The table below lists the defect formation energy, maximum shift of a host atom, maximum gap near the Fermi level and maximum atomic spin moment of 11 fluorine interstitials. All values were calculated with PBE in the unnamed plane-wave code.

| crystal | crystal structure | defect | defect formation energy (eV) | max. shift of a host atom (Å) | max. gap near the Fermi level (eV) | max. spin moment of an atom (μB) |
|---|---|---|---|---|---|---|
| LiF | rock salt | F interstitial, cell of 33 atoms | 7.7 | 0.9 | 7.238 | 0.41 |
| La2Ti2O7 | Cmc2_1 | F interstitial, cell of 45 atoms | -0.6 | 0.9 | 2.177 | 0.44 |
| ZnF2 | P4_2/mnm | F interstitial, cell of 25 atoms | 1.3 | 0.9 | 2.845 | 0.43 |
| CsRbNi2Cl6 | P-6m2 | F interstitial, cell of 31 atoms | -0.8 | 1.6 | 0.555 | 1.46 |
| BaLiF3 | cubic perovskite | F interstitial, cell of 41 atoms | 1.3 | 0.6 | 5.306 | 0.38 |
| MgZn3O4 | Pm-3m | F interstitial, cell of 33 atoms | 1.4 | 1.8 | 0.800 | 0.43 |
| Li2MgMn3O8 | R-3m | F interstitial, cell of 29 atoms | 0.5 | 0.2 | 0.823 | 2.40 |
| HfO2 | P2_1/c | F interstitial, cell of 25 atoms | 0.4 | 0.7 | 3.613 | 0.53 |
| TiCoSb | half-Heusler | F interstitial, cell of 25 atoms | 0.7 | 1.0 | 0.223 | 0.58 |
| TiSn3O8 | C222 | F interstitial, cell of 37 atoms | 0.3 | 0.6 | 1.605 | 0.57 |
| SnO2 | P4_2/nmc | F interstitial, cell of 25 atoms | 1.3 | 0.3 | 0.506 | 0.14 |

On the whole, the defect formation energy decreased as the maximum atomic spin moment increased, so that crystals with a larger maximum atomic spin moment mostly had a lower defect formation energy. An exception to this tendency was the F interstitial in Li2MgMn3O8: its maximum atomic spin moment was larger than that of the F interstitial in La2Ti2O7 (2.40 μB against 0.44 μB), yet its defect formation energy was higher (0.5 eV against -0.6 eV). The defects were treated as neutral, and their energies referred to atoms exchanged with the pure elements.